We calculate the maximum lasting d-shell moment and maximum instantaneous d-shell moment of 14 crystals that contain selenium with PBEsol+DMFT, using w2dynamics 1.1.5 on the bands of Quantum ESPRESSO 7.5, and collect the results in the table below. We take the structures from an earlier relaxation with r2SCAN. The calculations assume a paramagnet at 600 K. Unlike the other values, the mean atomic mass follows directly from the formula.

```
crystal,structure,max. lasting moment of a d shell (μB),mean atomic mass (u),max. instantaneous moment of a d shell (μB)
NbSe,WC type,0.15,85.94,1.8
LiNbSe3,R3c,0.00,67.35,1.7
MnBeSe2,P-4m2,4.80,55.47,4.8
Mn3BeSe4,P-43m,4.81,61.21,4.8
Ti5Se2S2,C2/m,0.23,51.27,1.6
BaPdSe3,P6_3/mmc,0.00,96.13,0.9
MnBe3Se4,P-43m,4.78,49.73,4.8
RuSe4,C2/m,0.04,83.39,1.4
Ba3CaRu2Se9,P-3m1,0.23,91.00,1.5
TiSe2,P4_2/mnm,0.06,68.60,1.5
Mn2CdSe2S,Imm2,4.81,68.71,4.8
NiTeSe,P3m1,0.07,88.42,1.0
FeSe4,C2/m,0.27,74.35,1.6
TiZnCu2Se2S2,C2,0.04,57.80,1.5
```

The table shows a tendency for maximum lasting d-shell moment and maximum instantaneous d-shell moment to rise together. One departure is seen for NiTeSe, whose maximum lasting d-shell moment of 0.07 μB is larger than the 0.00 μB of LiNbSe3, while its maximum instantaneous d-shell moment of 1.0 μB is smaller than the 1.7 μB of LiNbSe3. On average, the maximum lasting d-shell moment comes to 4.80 μB for the 4 crystals that contain manganese and to 0.11 μB for the rest.

The calculations do not establish that each crystal can be made, and a few of them exist only on paper.